# A survey of elastic constant C33, shear modulus and elastic constant C11 in crystals of three elements

The table below lists the calculated elastic constant C33, shear modulus and elastic constant C11 of 6 crystals of three elements, obtained with revPBE+D3 in SIESTA.

| crystal | C33 (GPa) | shear modulus (GPa) | C11 (GPa) |
|---|---|---|---|
| MgSiN2 (I-42d) | 195 | 99.78 | 316.05 |
| Sr2CaO3 (P-3m1) | 171 | 62.74 | 169.94 |
| Al5BiP4 (I-4) | 114 | 42.86 | 123.90 |
| GaIn2As3 (I-4m2) | 83 | 28.01 | 100.07 |
| MgSiAs2 (I-42d) | 67 | 25.67 | 99.37 |
| GaIn2Sb3 (I-4m2) | 66 | 22.81 | 80.17 |

Sorting the crystals by elastic constant C11 gives exactly the same order as sorting them by elastic constant C33, without exception.